Crystals that contain zirconium: effective hole mass and effective electron mass

I calculated the effective hole mass and effective electron mass of 12 crystals that contain zirconium with PBE in VASP 6.6.1, and the table below lists the results. The crystal structures were relaxed beforehand with PBEsol, not with the method used here. I did not calculate the mean atomic mass. It comes from the chemical formula alone.

| crystal | structure | hole mass (mₑ) | mean atomic mass (u) | electron mass (mₑ) |
|---|---|---|---|---|
| ZrSiC2 | Cm | 0.5 | 35.83 | 0.610 |
| Zr2Pb3O7 | I4/mmm | 0.5 | 76.34 | 0.411 |
| ZrSnPb2O6 | I4mm | 0.7 | 72.03 | 0.326 |
| ZrSiC2 | P6_3mc | 0.7 | 35.83 | 0.475 |
| MgZrO3 | Pnma | 0.9 | 32.71 | 1.070 |
| BaZrAl2O6 | R32 | 1.1 | 37.85 | 1.051 |
| Zr3Si3N8 | R3 | 1.5 | 33.57 | 1.078 |
| ZrTiO4 | I4_1/a | 1.7 | 33.85 | 1.998 |
| ZrGeO3 | Pnma | 1.7 | 42.37 | 1.301 |
| ZrTiO4 | P2_1/m | 2.0 | 33.85 | 1.281 |
| Zr2HfSiO8 | Pm | 2.1 | 43.08 | 0.706 |
| ZrHfGe2O8 | I-4m2 | 2.4 | 45.25 | 0.506 |

The largest effective electron mass here belongs to ZrTiO4 (I4_1/a), at 1.998 mₑ. At the other end is ZrSnPb2O6, with 0.326 mₑ. There is a tendency for the effective electron mass to be smaller in crystals whose mean atomic mass is higher, but it does not hold for every pair. ZrGeO3 does not fit this: its mean atomic mass is higher than that of MgZrO3 (42.37 u against 32.71 u), yet its effective electron mass is larger (1.301 mₑ against 1.070 mₑ). I see the same kind of exception for Zr2HfSiO8 and ZrSiC2 (P6_3mc). With 43.08 u, Zr2HfSiO8 has a higher mean atomic mass than ZrSiC2 (P6_3mc) with 35.83 u, but its effective electron mass of 0.706 mₑ is larger than the 0.475 mₑ of ZrSiC2 (P6_3mc). A similar mean atomic mass does not mean a similar effective electron mass here: Zr3Si3N8 has 33.57 u and 1.078 mₑ, ZrTiO4 (I4_1/a) has 33.85 u and 1.998 mₑ.

Calculations like these do not show whether all of these crystals can be made, and some of them exist only on paper.